**Computed bulk modulus, minimum optical phonon frequency and band gap of selected crystals that contain gallium**

Listed below are 6 crystals that contain gallium together with their bulk modulus, minimum optical phonon frequency and band gap. All values were obtained from PBE calculations performed in VASP 6.6.1.

| crystal | bulk modulus (GPa) | min. optical phonon at Γ (cm⁻¹) | band gap (eV) |
|---|---|---|---|
| Al2Ga2SiO8 (C2/m) | 173 | 106.56 | 3.16 |
| Al2GaAsN2 (P2_1) | 129 | 114.65 | 1.98 |
| AlGa2P3 (I-4m2) | 78 | 96.42 | 1.68 |
| Al2Ga2InSb5 (Imm2) | 46 | 38.84 | 0.17 |
| GaInAsP (P3m1) | 58 | 52.77 | 0.00 |
| LiGaSe2 (R3m) | 31 | 53.14 | 0.00 |

As a tendency, the band gap is larger for crystals whose bulk modulus is higher. GaInAsP and Al2Ga2InSb5 run against the tendency: with a bulk modulus of 58 GPa against 46 GPa, GaInAsP has the higher bulk modulus, whereas its band gap, 0.00 eV against 0.17 eV, is smaller.

With PBE, calculated band gaps tend to be smaller than the measured values.